Calculated maximum atomic spin moment, maximum gap near the Fermi level and substitution energy of point defects in crystals that contain aluminium

Listed here are 10 point defects in crystals that contain aluminium with their maximum atomic spin moment, maximum gap near the Fermi level and substitution energy. The values come from calculations with PBE, run in Quantum ESPRESSO 7.5.

```
crystal    crystal structure                      defect  max. spin moment of an atom (μB)  max. gap near the Fermi level (eV)  substitution energy (eV)
AlCuS2                 I-42d  Ni-doped, cell of 32 atoms                             0.728                                 1.1                     0.733
AlGaO3                   R3c  Ti-doped, cell of 40 atoms                             0.618                                 3.8                    -1.834
AlInCdO4                Imma  Cu-doped, cell of 28 atoms                             0.574                                 0.6                     1.910
Al4GaInN6               P3m1  Hg-doped, cell of 36 atoms                             0.155                                 1.3                     6.582
AlGaIn2O6              P-6m2  Hg-doped, cell of 30 atoms                             0.150                                 1.1                     4.604
AlGaIn2N4                I-4  Cd-doped, cell of 32 atoms                             0.146                                 0.7                     3.451
LaSc2AlO6                 R3  Cd-doped, cell of 40 atoms                             0.142                                 3.9                     5.731
LaYScAlO6                 R3  Ba-doped, cell of 40 atoms                             0.090                                 4.5                     4.180
LuAl2GaO6                 R3  Cd-doped, cell of 40 atoms                             0.088                                 3.4                     3.651
LaYAlGaO6                 R3  Cd-doped, cell of 40 atoms                             0.078                                 3.7                     7.578
```

The maximum atomic spin moment and the substitution energy mostly move in opposite directions in this table. Hg-doped Al4GaInN6 runs against this tendency: its maximum atomic spin moment of 0.155 μB is larger than that of Cd-doped LuAl2GaO6 (0.088 μB), yet its substitution energy, 6.582 eV, is higher than the 3.651 eV of Cd-doped LuAl2GaO6. Of the crystals listed, Ni-doped AlCuS2 has the largest maximum atomic spin moment, 0.728 μB, and Cd-doped LaYAlGaO6 the smallest, 0.078 μB.

The defects are neutral, and their energies are for atoms exchanged with the pure elements.